### Crystals that contain boron: longitudinal speed of sound, density of states near the Fermi level, Poisson's ratio and Debye temperature

The table below holds calculated values of longitudinal speed of sound, density of states near the Fermi level, Poisson's ratio and Debye temperature for 13 crystals that contain boron. All of them come from PBEsol runs in VASP 6.6.1.

```
crystal           longitudinal speed of sound (km/s)  DOS within 0.2 eV of the Fermi level (states/eV per atom)  Poisson's ratio  elastic Debye temperature (K)
Al2BSb3 (P3m1)                                 4.769                                                       0.04           0.2697                         301.44
InBAs2 (P-4m2)                                 4.973                                                       0.05           0.2756                         337.60
B3PN2 (P3m1)                                  12.359                                                       0.06           0.2006                        1262.17
AlB4As2P3 (R3m)                                8.166                                                       0.07           0.2150                         672.45
In3BSb4 (P-43m)                                3.767                                                       0.09           0.2996                         216.22
In2BSb2P (I-4m2)                               4.276                                                       0.10           0.3014                         257.70
YB6 (Pm-3m)                                    8.689                                                       0.12           0.3039                         719.92
InBSbN (P3m1)                                  4.967                                                       0.13           0.2962                         344.46
ScB2C2 (P4/mbm)                               10.205                                                       0.17           0.2482                         942.03
Hf3BN2 (Immm)                                  6.087                                                       0.24           0.2100                         529.23
NiB (Pnma)                                     7.763                                                       0.40           0.3105                         681.20
WB2 (P6/mmm)                                   6.529                                                       0.45           0.2945                         569.56
YPt3B (R-3m)                                   4.174                                                       0.47           0.3943                         234.32
```

A higher Debye temperature tends to go with a higher longitudinal speed of sound. InBSbN breaks the pattern relative to InBAs2. Its Debye temperature is higher (344.46 K against 337.60 K), and still its longitudinal speed of sound is lower (4.967 km/s against 4.973 km/s). The mean longitudinal speed of sound is 4.445 km/s for the 4 crystals that contain antimony and 7.661 km/s for all others.